## Computed lattice parameter c, band gap and maximum zone-centre phonon frequency without LO shift of crystals with the wurtzite structure

Below are the lattice parameter c, band gap and maximum zone-centre phonon frequency without LO shift of 7 crystals with the wurtzite structure. These were computed, not measured. We used vdW-DF-cx as run in SIESTA 5.4.2.

```
crystal  c (Å)  band gap (eV)  max. phonon at Γ, no LO shift (cm⁻¹)
LiF       4.79           7.36                                   508
BP        5.33           1.09                                   814
InN       5.79           0.00                                   538
LiBr      6.72           4.98                                   344
CdS       6.76           1.25                                   294
SiSn      7.04           0.18                                   343
LiI       7.42           4.54                                   303
```

Of all the crystals, BP reached the highest maximum zone-centre phonon frequency without LO shift: 814 cm⁻¹. CdS had the lowest maximum zone-centre phonon frequency without LO shift: 294 cm⁻¹. Maximum zone-centre phonon frequency without LO shift and lattice parameter c tended to move in opposite directions. A higher maximum zone-centre phonon frequency without LO shift usually came with a smaller lattice parameter c. An exception appeared with BP. Its maximum zone-centre phonon frequency without LO shift of 814 cm⁻¹ exceeded the 508 cm⁻¹ of LiF. Its lattice parameter c of 5.33 Å was nonetheless larger than that of LiF, which was 4.79 Å.